For 11 crystals that contain titanium we calculated the net spin moment per atom and mean nearest-neighbour distance with PBE in the unnamed code, and the results are in the table below. The mean atomic mass in the table comes straight from the formula, not from the calculations.

| crystal | structure | net moment per atom (μB) | mean atomic mass (u) | mean nearest-neighbour distance (Å) |
|---|---|---|---|---|
| TiFe2Pd | P4mm | 1.1 | 66.49 | 2.57 |
| TiFeB2 | Pmn2_1 | 0.3 | 31.33 | 2.00 |
| TiTaAl4Co6 | Pmm2 | 0.3 | 57.53 | 2.52 |
| TiF3 | ReO3 type | 0.2 | 26.22 | 1.97 |
| TiNbCo4 | F-43m | 0.2 | 62.75 | 2.49 |
| TiAlO3 | R-3 | 0.2 | 24.57 | 1.90 |
| CaLiTiH6 | F-43m | 0.1 | 11.21 | 1.94 |
| HfTi2VSe8 | Pmmm | 0.1 | 79.74 | 2.52 |
| HfTi2VS8 | Pmmm | 0.1 | 48.47 | 2.40 |
| TiMoN2 | P-6m2 | 0.0 | 42.96 | 2.14 |
| Ti3Co3Si2Ge | P-6 | 0.0 | 49.91 | 2.42 |

The largest mean nearest-neighbour distance in the table belongs to TiFe2Pd (2.57 Å), the smallest mean nearest-neighbour distance to TiAlO3 (1.90 Å). On the whole, the mean atomic mass and the mean nearest-neighbour distance go up together: a higher mean atomic mass tends to come with a larger mean nearest-neighbour distance. The trend breaks for TiNbCo4 and TiTaAl4Co6. TiNbCo4 has a mean atomic mass of 62.75 u and TiTaAl4Co6 one of 57.53 u, yet the mean nearest-neighbour distance is 2.49 Å for TiNbCo4 and 2.52 Å for TiTaAl4Co6, so smaller for TiNbCo4.